I ran PBEsol calculations in Quantum ESPRESSO for 7 films that contain magnesium, and the table below gives the minimum direct gap and ionisation energy that came out of them.

| crystal | crystal structure | film | minimum direct gap (eV) | ionisation energy (eV) |
|---|---|---|---|---|
| MgHf2O5(010) | Cmcm | 10.3 Å | 3.5 | 7.1 |
| Mg2ZnO3(010) | Immm | 6.3 Å | 2.5 | 5.0 |
| MgTe(10-10) | wurtzite | 11.9 Å | 2.5 | 5.9 |
| MgZnTe2(11-20) | P3m1 | 6.6 Å | 2.4 | 5.6 |
| CaMgTe2(110) | – | 9 Å, Mg at the surface | 0.9 | 5.1 |
| MgHg2Te2S(100) | Imm2 | 6.7 Å | 0.6 | 5.1 |
| KMg3Tl2Bi3(100) | – | 7 Å, Tl at the surface | 0.2 | 4.4 |

The ionisation energy follows the minimum direct gap fairly well, in the sense that crystals whose minimum direct gap is larger mostly have a higher ionisation energy too. An example that does not follow the pattern is Mg2ZnO3(010), whose minimum direct gap of 2.5 eV exceeds the 2.4 eV of MgZnTe2(11-20), while the ionisation energy of Mg2ZnO3(010) (5.0 eV) is lower than that of MgZnTe2(11-20) (5.6 eV). No crystal in the table has an ionisation energy above that of MgHf2O5(010), which is 7.1 eV, or below that of KMg3Tl2Bi3(100), which is 4.4 eV.